**Minimum direct gap and density of crystals that contain barium**

For 12 crystals that contain barium, the minimum direct gap and density given below were obtained from PBE+U calculations performed in Quantum ESPRESSO. The mean atomic mass requires no calculation, since it is fixed by the chemical formula.

| crystal | structure | mean atomic mass (u) | minimum direct gap (eV) | density (g/cm³) |
|---|---|---|---|---|
| BaCaTiO4 | I4mm | 41.32 | 2.542 | 4.8 |
| BaSrTiO4 | I4mm | 48.12 | 2.583 | 5.4 |
| BaSrTi2O6 | Fm-3m | 41.67 | 2.142 | 5.4 |
| BaSrTi2O6 | P4mm | 41.67 | 2.543 | 5.4 |
| BaTiO3 | R3m | 46.64 | 2.823 | 5.8 |
| BaTiO3 | Amm2 | 46.64 | 2.751 | 5.8 |
| BaTiO3 | P4mm | 46.64 | 2.517 | 5.8 |
| Ba2TiSnO6 | Amm2 | 53.72 | 2.238 | 6.3 |
| Ba2TiSnO6 | P4mm | 53.72 | 2.631 | 6.3 |
| BaTi2PbO6 | I4mm | 53.63 | 2.475 | 6.4 |
| BaTiPbO4 | I4mm | 65.20 | 2.625 | 7.1 |
| Ba2TiPbO6 | Fm-3m | 62.57 | 1.254 | 7.1 |

The minimum direct gap ranges from 1.254 eV for Ba2TiPbO6 to 2.823 eV for BaTiO3 (R3m). Sorting the crystals by density does not produce any clear ordering in minimum direct gap. Separating the 3 crystals that contain lead from the others gives mean minimum direct gap values of 2.118 eV and 2.530 eV, respectively.